### Crystals of four elements: density of states near the Fermi level and density

The density of states near the Fermi level and density below were calculated for 19 crystals of four elements with PBE, using Quantum ESPRESSO.

```
crystal     structure  DOS within 0.2 eV of the Fermi level (states/eV per atom)  density (g/cm³)
InBBiAs           R3m                                                      0.079             6.68
Sr2NbSbO6      P4/mmm                                                      0.170             5.49
Ba2Ru2N3F3       Fmm2                                                      0.184             4.85
Sr2NbAuO6       Fm-3m                                                      0.271             6.62
Zr2HfCN2         Imm2                                                      0.286             9.02
RbKCu2F6        Fm-3m                                                      0.359             4.38
Hf2Ti3C2N3     I4/mmm                                                      0.364             8.64
InCuAgPd3        P3m1                                                      0.371            10.47
NiPd2IrGe2      P-4m2                                                      0.383            11.32
GaAuAsP           R3m                                                      0.403             6.85
CaOsSeO2       P4/mmm                                                      0.420             6.76
LaYTi2O6       P4/mmm                                                      0.424             5.81
V2CuAuSe4       P-6m2                                                      0.511             7.29
TiNbVN3          Imm2                                                      0.555             6.62
TaSiSnC          Pmm2                                                      0.579             8.26
Ca3NbAs2C       P-6m2                                                      0.601             3.86
TiAlPdAs       Pmn2_1                                                      0.627             6.21
Ti2NbMoN4        P3m1                                                      0.646             6.96
LiY3Hg2Pd2       R-3m                                                      0.765             7.43
```

No clear trend connects density with density of states near the Fermi level in this table. Compare InBBiAs and TiNbVN3: nearly equal density (6.68 g/cm³, 6.62 g/cm³), clearly different density of states near the Fermi level (0.079 states/eV per atom, 0.555 states/eV per atom). The highest density of states near the Fermi level belongs to LiY3Hg2Pd2 at 0.765 states/eV per atom, the lowest density of states near the Fermi level to InBBiAs at 0.079 states/eV per atom.